Calculations with HISS in the unnamed code supply the band gaps of the 6 crystals of space group I-42d gathered in the following table. Prior to the calculations, r2SCAN was used to relax the crystal structures. Unlike the other columns, the mean atomic mass comes from the formula, not from the calculations.

```
crystal  mean atomic mass (u)  band gap (eV)
ZnGeAs2                  72.0          1.406
GaCuSe2                  72.8          1.824
LiInS2                   46.5          3.759
LiYS2                    40.0          4.348
LiGaS2                   35.2          4.770
LiAlS2                   24.5          5.014
```

A higher mean atomic mass is, for the most part, accompanied by a smaller band gap. One exception is GaCuSe2: its mean atomic mass is higher than that of ZnGeAs2 (72.8 u against 72.0 u), yet its band gap, 1.824 eV, is larger than that of ZnGeAs2, 1.406 eV. In the series LiAlS2 5.014 eV, LiGaS2 4.770 eV, LiInS2 3.759 eV, the band gap decreases steadily from one member to the next.